Comparison of crystals that contain carbon by formation energies

Below are the formation energies of 12 crystals that contain carbon, obtained from PBE calculations in VASP 6.6.1. The column of mean atomic mass is fixed by the composition and does not depend on the calculations.

```
crystal     structure  mean atomic mass (u)  formation energy (eV/atom)
TiTa2CN2           Pm                 74.97                      −0.902
TaNbCN           Pma2                 74.97                      −0.845
Y3Mn8C6          Fmmm                 45.78                      −0.170
TaSi5C6          P3m1                 32.79                      −0.133
Lu2Mn17C3        R-3m                 60.00                      −0.110
Nb4C5            I4/m                 47.96                      −0.094
Ta8Si7C         Fm-3m                103.51                      −0.084
Si7GeC6          Imm2                 24.38                      −0.059
Si11C            Pmm2                 26.75                       0.105
ZnGeSeC           R3m                 57.25                       0.206
GeSn2C             Pm                 80.52                       0.527
Zn3Ge3B2C2      P-6m2                 45.97                       0.679
```

Ranked by mean atomic mass, the crystals show no orderly sequence in formation energy. Zn3Ge3B2C2 has the highest formation energy in the table, at 0.679 eV/atom, and TiTa2CN2 the lowest, at −0.902 eV/atom. Although the mean atomic mass is almost equal for the two crystals (45.78 u for Y3Mn8C6, 45.97 u for Zn3Ge3B2C2), they differ clearly in formation energy (−0.170 eV/atom against 0.679 eV/atom).